The formation energy and minimum optical phonon frequency given here for 15 crystals that contain thallium came from PBE calculations run in Quantum ESPRESSO.

```
crystal                formation energy (eV/atom)  min. optical phonon at Γ (cm⁻¹)
ScTlGe (half-Heusler)                      0.2111                               90
KTlI2 (P-3m1)                             -1.1721                               33
Tl3ICl2 (P-6m2)                           -0.9334                               19
CsTlICl (P4mm)                            -1.3884                               22
Tl3BrCl2 (P-6m2)                          -0.9983                               22
KTlI2 (P4/mmm)                            -1.1385                               16
NaTiTlF6 (F-43m)                          -2.9913                               59
Tl3BrF2 (P-6m2)                           -1.3920                              -30
LiTl2FeF6 (P-3m1)                         -2.1970                              -28
KTlCl2 (P-3m1)                            -1.5024                               34
RbTlF4 (P4/mbm)                           -2.1370                              -87
CsTlIBr (P4/mmm)                          -1.2736                              -43
NaTlCl2 (R-3m)                            -1.4284                               53
KTlBr2 (P-3m1)                            -1.3788                               32
CsTlBr2 (P-3m1)                           -1.3914                               14
```

The minimum optical phonon frequency ranged from -87 cm⁻¹ for RbTlF4 to 90 cm⁻¹ for ScTlGe. No clear connection between the minimum optical phonon frequency and the formation energy appeared in these data. The minimum optical phonon frequency did not change in one direction along the series KTlCl2 34 cm⁻¹, KTlBr2 32 cm⁻¹, KTlI2 (P-3m1) 33 cm⁻¹, although only one element moved down its group. Negative values in the phonon table marked imaginary frequencies. A structure with one of these was not stable as given.